## Density and volume per atom of crystals of two elements

For 18 crystals of two elements, the density and volume per atom were calculated with r2SCAN+D4, using VASP, and the results are collected in the following table. Of the quantities listed, only the mean atomic mass is obtained from the formula rather than from the calculations.

```
crystal             mean atomic mass (u)  density (g/cm³)  volume per atom (Å³)
TaN (P-62m)                           97             14.2                 11.36
Na3Ga (Fm-3m)                         35              2.2                 26.73
KBr (rock salt)                       60              2.8                 35.62
ZrC (rock salt)                       52              6.6                 13.02
AlN (rock salt)                       20              4.2                  8.14
CdSe (wurtzite)                       96              5.6                 28.62
Li3Pb (Fm-3m)                         57              5.2                 18.19
GaP (zinc blende)                     50              4.2                 19.98
MoTe2 (P6_3/mmc)                     117              7.5                 25.91
Al2O3 (P-6m2)                         20              3.3                 10.25
GaAs (zinc blende)                    72              5.3                 22.46
TiSi (Cmmm)                           38              4.3                 14.54
NbH (I4/mmm)                          47              7.8                 10.00
CuI (zinc blende)                     95              5.9                 26.79
SiO2 (rutile)                         20              4.3                  7.74
PtS2 (CdI2 type)                      86              7.6                 18.91
HgTe (zinc blende)                   164              7.7                 35.21
HfN (rock salt)                       96             14.0                 11.41
```

- A tendency can be seen in the table: a higher density mostly comes with a higher mean atomic mass.
- NbH and CdSe form an exception: with density values of 7.8 g/cm³ and 5.6 g/cm³, the mean atomic mass of NbH (47 u) is lower than that of CdSe (96 u).
- The lower density of CdSe despite its heavier atoms is explained by its larger volume per atom, 28.62 Å³ compared with 10.00 Å³ for NbH.